# Calculated volume per atom and formation energy of crystals that contain manganese

This section reports calculated volume per atom and formation energy for 17 crystals that contain manganese. All values were obtained with PET-OMat-S as implemented in UPET. The calculations give no indication of whether each of these crystals can be produced. Some of them have so far been described only in theory.

| crystal | structure | volume per atom (Å³) | formation energy (eV/atom) |
|---|---|---|---|
| Mn3Co3AsP2 | P-62m | 11.912 | -0.492 |
| MnNiGe | P6_3/mmc | 12.563 | -0.244 |
| TaMnC | I-4m2 | 12.363 | -0.134 |
| GdMn2Sb2 | P-3m1 | 25.181 | -0.266 |
| Mn3ZnTe4 | P-3m1 | 23.517 | -0.125 |
| MnCoNi6 | Pmm2 | 11.048 | -0.039 |
| MnFe2Si | Heusler | 10.854 | -0.357 |
| ScZrMnCo | P4mm | 16.017 | -0.184 |
| MnFe2Ni2Pt3 | Cmmm | 13.408 | -0.193 |
| MnInNi2 | Heusler | 13.779 | -0.107 |
| Ti2MnFe | P4/mmm | 13.072 | -0.368 |
| Mn2CoCuGe2 | P-6m2 | 12.795 | -0.095 |
| MnFeSe2 | P-3m1 | 16.192 | -0.241 |
| MnTeSe | P2_1/c | 19.030 | -0.221 |
| Mn6CoPt5 | Pmmm | 14.544 | -0.302 |
| MnInCu2 | Heusler | 14.773 | 0.063 |
| BaMnBiSb | I4/mmm | 31.979 | -0.428 |

No crystal in the table exceeds the volume per atom of BaMnBiSb, which is 31.979 Å³, and none falls below that of MnFe2Si, which is 10.854 Å³. For the crystals listed, the volume per atom gives no reliable indication of the formation energy. MnCoNi6 and MnFe2Si have nearly the same volume per atom (11.048 Å³ and 10.854 Å³), yet their formation energies differ clearly, at -0.039 eV/atom and -0.357 eV/atom.